The table lists the volume per atom, band gap, Young's modulus and effective electron mass of 16 crystals that contain sulfur. The values were calculated with LDA in GPAW.

```
crystal      structure  volume per atom (Å³)  band gap (eV)  Young's modulus (GPa)  electron mass (mₑ)
LiAlS2            R-3m                15.210          2.392                 125.46                 0.5
MoS2          P6_3/mmc                16.898          0.691                 111.11                 0.5
WS2           P6_3/mmc                17.099          0.824                 116.79                 0.5
NaNbSeS          P-6m2                18.056          0.533                 128.02                 0.5
ZnS           wurtzite                18.483          2.221                  97.63                 0.2
ZnS        zinc blende                18.488          2.147                  99.13                 0.2
BeGaAgS3           P-1                18.834          1.839                  57.89                 0.2
LiYS2             R-3m                18.986          1.589                  87.55                 0.4
Li2ZnSnS4        I-42m                20.035          1.714                  51.95                 0.2
CdZnS2           P-4m2                20.965          1.360                  70.71                 0.1
MgS           wurtzite                21.827          3.357                  49.75                 0.3
CaMoS4          I4_1/a                22.197          0.311                  38.36                 0.8
ZnCdSeS            R3m                22.567          1.055                  64.53                 0.1
CdS           wurtzite                23.743          1.017                  50.74                 0.1
NbAg3S4          P-43m                24.807          1.578                  41.69                 0.6
BeCd2Te2S        I-4m2                25.668          0.940                  60.64                 0.1
```

The Young's modulus and the volume per atom tend to move in opposite directions. A higher Young's modulus usually goes with a smaller volume per atom. Compare BeCd2Te2S and MgS. The Young's modulus is 60.64 GPa for BeCd2Te2S and 49.75 GPa for MgS. The volume per atom is 25.668 Å³ for BeCd2Te2S and 21.827 Å³ for MgS. So BeCd2Te2S has the higher Young's modulus but the larger volume per atom. CdZnS2 and BeGaAgS3 likewise depart from the pattern. Although CdZnS2 has a higher Young's modulus (70.71 GPa versus 57.89 GPa), its volume per atom is larger (20.965 Å³ versus 18.834 Å³). The Young's modulus ranges from 38.36 GPa for CaMoS4 to 128.02 GPa for NaNbSeS.

LDA usually gives band gaps that are smaller than those found by measurement. These calculations do not tell whether each crystal can be made. Some are known only on paper.